# Exercise on point defects in crystals that contain aluminium: maximum gap near the Fermi level and maximum atomic spin moment

For this exercise we calculated the maximum gap near the Fermi level and maximum atomic spin moment of 14 point defects in crystals that contain aluminium with r2SCAN, using VASP, and collected the results in the table.

| crystal | crystal structure | defect | max. gap near the Fermi level (eV) | max. spin moment of an atom (μB) |
|---|---|---|---|---|
| Al5HO8 | P6_3mc | Zn-doped, cell of 28 atoms | 5.2 | 0.207 |
| Al2O3 | R-3c | Hg-doped, cell of 70 atoms | 4.8 | 0.189 |
| AlN | wurtzite | 6.25% C | 3.6 | 0.315 |
| AlCl3 | – | Cl vacancy, sheet, cell of 31 atoms | 3.0 | 0.092 |
| ScAl2N3 | Cm | 5.56% C | 2.3 | 0.321 |
| AlAgO2 | R-3m | Mg-doped, cell of 28 atoms | 2.0 | 0.085 |
| Al3BN4 | Cmc2_1 | Al interstitial, cell of 33 atoms | 1.5 | 0.312 |
| AlGa3P4 | P-43m | Ni-doped, cell of 32 atoms | 1.1 | 1.291 |
| Al2In2AsP3 | R3m | Al vacancy (next to 3 As and 1 P), cell of 31 atoms | 0.8 | 0.150 |
| Ga3AlN4 | P3m1 | Ga vacancy (site 2 of 3), cell of 31 atoms | 0.8 | 0.551 |
| AlCuO2 | R-3m | Mn-doped, cell of 28 atoms | 0.6 | 3.870 |
| AlIn2N3 | P3m1 | Al vacancy, cell of 23 atoms | 0.5 | 0.579 |
| AlGaAsP | R3m | Fe-doped, cell of 28 atoms | 0.5 | 3.571 |
| Al6SbAs5 | P3m1 | Ti-doped, cell of 48 atoms | 0.4 | 0.846 |

In most cases, the crystal with the larger maximum atomic spin moment has the smaller maximum gap near the Fermi level. A counterexample is found in ScAl2N3 with 5.56% C and the Al vacancy in Al2In2AsP3: 0.321 μB against 0.150 μB in maximum atomic spin moment, so ScAl2N3 with 5.56% C has the larger maximum atomic spin moment, but 2.3 eV against 0.8 eV in maximum gap near the Fermi level, so its maximum gap near the Fermi level is larger. Although AlN with 6.25% C and the Al interstitial in Al3BN4 agree closely in maximum atomic spin moment (0.315 μB and 0.312 μB), the maximum gap near the Fermi level of AlN with 6.25% C is 3.6 eV and that of the Al interstitial in Al3BN4 is 1.5 eV. The maximum gap near the Fermi level is largest for Zn-doped Al5HO8, at 5.2 eV, and smallest for Ti-doped Al6SbAs5, at 0.4 eV.